For 9 crystals that contain carbon, we calculated the Young's modulus, density and maximum zone-centre phonon frequency without LO shift. The calculations used PET-MAD-S 1.6 and were carried out in UPET 0.3.1.

```
crystal     structure  Young's modulus (GPa)  density (g/cm³)  max. phonon at Γ, no LO shift (cm⁻¹)
Ta3NbC4          Cmmm                  345.2           12.741                                633.49
Ta2NbCN2         Amm2                  406.3           11.771                                737.25
Hf3W2C5         I-4m2                  180.8           11.032                                723.33
HfMoSiC           R3m                  237.3            9.268                                633.40
Hf3TiAl2C2       P3m1                  264.5            8.710                                620.78
Ge4Sn2Pb3C        R3m                   60.1            6.842                                537.93
Ge3Sn5C2           Cm                   77.9            6.100                                566.94
Si7PbC8          P3m1                  346.0            4.596                                901.63
Si5CN8            I-4                  435.1            3.535                               1001.00
```

As a rule, the maximum zone-centre phonon frequency without LO shift is higher where the Young's modulus is higher. Hf3TiAl2C2 and Hf3W2C5 go against this tendency. Hf3TiAl2C2 has the higher Young's modulus, 264.5 GPa against 180.8 GPa. Yet its maximum zone-centre phonon frequency without LO shift is lower, 620.78 cm⁻¹ against 723.33 cm⁻¹. The Young's modulus is highest for Si5CN8 (435.1 GPa) and lowest for Ge4Sn2Pb3C (60.1 GPa).